### Electron affinity and mean nearest-neighbour distance of films that contain aluminium

The table below lists the electron affinity and mean nearest-neighbour distance of 11 films that contain aluminium, all calculated with PBEsol in GPAW 26.7.0.

```
crystal             crystal structure                     film  electron affinity (eV)  mean nearest-neighbour distance (Å)
AlGa3In2As6(10-10)               P31m                   12.3 Å                    3.98                               2.4748
AlGaS3(010)                        Cm                    5.4 Å                    4.22                               2.2431
AlGa2As3(100)                    Imm2                   10.1 Å                    4.39                               2.4482
Al3SbAs2(100)                    Imm2                    8.3 Å                    4.25                               2.4787
AlAs(11-20)                  wurtzite                   12.0 Å                    3.93                               2.4374
AlP(10-10)                   wurtzite                   10.0 Å                    3.98                               2.3253
VAlC2(11-20)                      R3m                    4.9 Å                    4.03                               1.8592
Al3Ga10C2(0001)                     –  12 Å, Al at the surface                    3.42                               2.1506
Al2GaSb2As(100)                  Imm2                    4.2 Å                    3.77                               2.4899
AlIn2As3(100)                    Imm2                    4.2 Å                    3.67                               2.4771
Al2GaAs3(100)                   I-4m2                   10.0 Å                    4.53                               2.4466
```

For these entries, knowing the mean nearest-neighbour distance does not allow the electron affinity to be judged in any clear way.